The values below were calculated, not measured. They cover longitudinal speed of sound, density and elastic constant C12 for 14 crystals of space group R-3m and were obtained with MACE-MPA-0 in MACE 0.3.16.

<table>
<tr><th>crystal</th><th>longitudinal speed of sound (km/s)</th><th>density (g/cm³)</th><th>C12 (GPa)</th></tr>
<tr><td>Al2FeCo4W</td><td>5.95</td><td>9.1</td><td>188.36</td></tr>
<tr><td>Al3In2N5</td><td>8.05</td><td>6.2</td><td>159.55</td></tr>
<tr><td>Zr3HfO8</td><td>7.02</td><td>7.1</td><td>148.51</td></tr>
<tr><td>Co3Ru2Si10</td><td>6.40</td><td>5.3</td><td>143.63</td></tr>
<tr><td>HfCrC2</td><td>6.81</td><td>10.4</td><td>142.83</td></tr>
<tr><td>Nb2FePt3</td><td>4.97</td><td>14.3</td><td>140.35</td></tr>
<tr><td>TiCo4Mo</td><td>5.77</td><td>8.5</td><td>139.01</td></tr>
<tr><td>ZnPtO2</td><td>4.38</td><td>10.2</td><td>89.75</td></tr>
<tr><td>HfTaSi2</td><td>4.68</td><td>9.7</td><td>56.89</td></tr>
<tr><td>Hg2SeS</td><td>3.03</td><td>9.1</td><td>47.82</td></tr>
<tr><td>CaZrP2</td><td>6.33</td><td>3.8</td><td>34.30</td></tr>
<tr><td>CsCrS2</td><td>4.48</td><td>4.5</td><td>30.76</td></tr>
<tr><td>GeSb2Te2Se2</td><td>3.08</td><td>6.3</td><td>30.57</td></tr>
<tr><td>Sn5Te2Se3</td><td>3.39</td><td>6.1</td><td>25.31</td></tr>
</table>

A tendency showed between longitudinal speed of sound and elastic constant C12: the two mostly rose together. HfCrC2 and Al2FeCo4W did not fit the tendency. HfCrC2 had the higher longitudinal speed of sound, 6.81 km/s against 5.95 km/s, and still the lower elastic constant C12, 142.83 GPa against 188.36 GPa.